# Crystals with the zinc-blende structure: lattice parameter a and maximum zone-centre phonon frequency without LO shift

We calculate the lattice parameter a and maximum zone-centre phonon frequency without LO shift of 9 crystals with the zinc-blende structure with PBE, using CP2K 2026.2, and collect the results in the table below.

| crystal | a (Å) | max. phonon at Γ, no LO shift (cm⁻¹) |
|---|---|---|
| CdTe | 6.64 | 133 |
| NbN | 4.77 | 422 |
| SnC | 5.12 | 531 |
| InBi | 6.87 | 135 |
| GeSn | 6.23 | 214 |
| HfN | 4.89 | 480 |
| MgO | 4.66 | 478 |
| HgO | 5.32 | 180 |
| SnPb | 6.88 | 137 |

The table shows a tendency for lattice parameter a to fall where maximum zone-centre phonon frequency without LO shift rises. Compare SnC with NbN: SnC has the higher maximum zone-centre phonon frequency without LO shift, 531 cm⁻¹ against 422 cm⁻¹, while its lattice parameter a of 5.12 Å is larger than the 4.77 Å of NbN. The table places SnPb at one end of the lattice parameter a range, with 6.88 Å, and MgO at the other, with 4.66 Å.